### Results for crystals of three elements: densities of states near the Fermi level

For 17 crystals of three elements, densities of states near the Fermi level were calculated with LDA in FLEUR MaX-R8.1. The table sums up what came out. Before these calculations, the structures were relaxed with a different method, r2SCAN. Keep in mind that the mean atomic mass is taken from the formula rather than calculated.

| crystal | DOS within 0.2 eV of the Fermi level (states/eV per atom) | mean atomic mass (u) |
|---|---|---|
| CaAuSb (P6_3mc) | 0.077 | 119.60 |
| NaZnSb (P4/nmm) | 0.133 | 70.04 |
| SrCd2O3 (Cmmm) | 0.146 | 60.07 |
| ZrHf3C4 (Cmmm) | 0.147 | 84.34 |
| GaNi5As (P4/mmm) | 0.221 | 62.59 |
| Ti4C3N (Pm-3m) | 0.231 | 30.19 |
| ScTiN2 (R-3m) | 0.327 | 30.21 |
| TiSiGe (F222) | 0.375 | 49.53 |
| NiAuSn8 (C222) | 0.425 | 120.53 |
| LuWO4 (Cmmm) | 0.468 | 70.47 |
| In2TeS (R-3m) | 0.508 | 97.32 |
| Ti2VN3 (I4/mmm) | 0.555 | 31.45 |
| NbCrC (P4/nmm) | 0.565 | 52.30 |
| TaNbSi (Fmmm) | 0.628 | 100.65 |
| TaNb2P3 (Immm) | 0.676 | 76.61 |
| TiVAs (P4/nmm) | 0.677 | 57.91 |
| TiCu4Ag (F-43m) | 0.695 | 68.32 |

Of all the crystals listed, TiCu4Ag has the highest density of states near the Fermi level (0.695 states/eV per atom) and CaAuSb the lowest (0.077 states/eV per atom). We could not find any clear link between mean atomic mass and density of states near the Fermi level in these results.

The mean atomic mass hardly differs between NaZnSb (70.04 u) and LuWO4 (70.47 u), while the density of states near the Fermi level clearly does (0.133 states/eV per atom and 0.468 states/eV per atom). If we split the table, the 3 crystals that contain niobium come to 0.623 states/eV per atom on average for density of states near the Fermi level, and the remaining ones to 0.356 states/eV per atom.